Log entry: distance to the site's neighbours and gap between filled and empty levels of point defects in crystals that contain oxygen

I calculated the distance to the site's neighbours and gap between filled and empty levels of 15 point defects in crystals that contain oxygen with PBEsol in the unnamed plane-wave code, and the table below lists the results.

```
crystal  crystal structure                                                             defect  mean distance to neighbours (Å)  gap between filled and empty levels (eV)
Lu4S5O                  C2                                                              5% As                             2.80                                       0.5
Sr3SiO                Pnma                                                            12.5% P                             2.78                                       0.0
La2O3                P-3m1                                                           16.7% Sr                             2.59                                       0.0
LiNbO3                 R3c                                          K-doped, cell of 40 atoms                             2.52                                       3.2
GeTe2O6             P2_1/c                                          P-doped, cell of 36 atoms                             2.39                                       0.9
HfNb3O6                R-3                                         La-doped, cell of 40 atoms                             2.32                                       0.0
TiO2              I4_1/amd                                         La-doped, cell of 30 atoms                             2.30                                       0.0
Ga4GeO8               C2/m                                                            12.5% S                             2.30                                       0.0
TiZnO3                 R-3                                                             25% Cd                             2.27                                       3.1
Mg5ZnO6               Amm2                                                              5% Li                             2.10                                       0.0
PbTiO3                P4mm  Nb-doped, +2% biaxial strain in the (001) plane, cell of 40 atoms                             2.01                                       0.0
ZnO               wurtzite                                                            6.25% N                             1.93                                       0.0
GeO2                P3_121                                                           16.7% Ni                             1.79                                       0.1
CaGe2O5               Pbam                                         Si-doped, cell of 32 atoms                             1.76                                       3.0
MgO2                  Pa-3                                                            12.5% B                             1.32                                       0.3
```

Sorting by the gap between filled and empty levels does not bring the distance to the site's neighbours into any recognisable order. Of all rows, Lu4S5O with 5% As shows the largest distance to the site's neighbours, at 2.80 Å. The smallest distance to the site's neighbours belongs to MgO2 with 12.5% B, at 1.32 Å.